Calculated Drude plasma energy, basal-plane product of resistivity and mean free path and density of crystals of space group R-3m

The table lists the Drude plasma energy, basal-plane product of resistivity and mean free path and density of 12 crystals of space group R-3m, calculated with r2SCAN in the unnamed plane-wave code. The mean atomic mass requires no calculation, since the formula alone fixes it.

| crystal | Drude plasma energy (eV) | mean atomic mass (u) | basal-plane product of resistivity and mean free path (×10⁻¹⁶ Ω m²) | density (g/cm³) |
|---|---|---|---|---|
| Ti2AlN | 3.761 | 34.18 | 14.978 | 4.307 |
| Mg2Ni3N | 4.343 | 39.78 | 14.644 | 5.757 |
| ZrVC2 | 4.561 | 41.55 | 13.084 | 6.336 |
| Sc2AsO | 4.058 | 45.21 | 15.668 | 4.868 |
| HfTiC2 | 3.741 | 62.59 | 26.151 | 9.170 |
| HfTiN2 | 7.099 | 63.59 | 6.788 | 9.954 |
| Zr2C | 3.923 | 64.82 | 12.285 | 6.205 |
| HfNbB2 | 6.218 | 73.25 | 9.597 | 9.315 |
| YHfN2 | 6.399 | 73.85 | 12.491 | 9.523 |
| RhRu | 9.444 | 101.99 | 3.833 | 12.447 |
| W3Mo2 | 7.720 | 148.68 | 7.833 | 15.623 |
| W4Mo | 7.537 | 166.26 | 8.447 | 17.420 |

The density ranges from 4.307 g/cm³ for Ti2AlN to 17.420 g/cm³ for W4Mo. Crystals with a higher density tend to have a higher mean atomic mass as well.

Compared with Zr2C, HfTiC2 has a higher density (9.170 g/cm³ against 6.205 g/cm³) but a lower mean atomic mass (62.59 u against 64.82 u), contrary to the trend. Although the atoms of Zr2C are heavier than those of HfTiC2, Zr2C is the less dense crystal. Density is mean atomic mass over volume per atom, and the volume per atom of Zr2C, 17.3 Å³, exceeds that of HfTiC2, 11.3 Å³, enough to outweigh the greater mass. Another counterexample concerns HfTiN2 and HfNbB2. Although HfTiN2 has the higher density of the two (9.954 g/cm³ versus 9.315 g/cm³), its mean atomic mass is lower (63.59 u versus 73.25 u). Density is mean atomic mass divided by volume per atom, so the roomier packing of HfNbB2 (13.1 Å³ per atom, against 10.6 Å³ for HfTiN2) makes it less dense than HfTiN2 even though its atoms are heavier.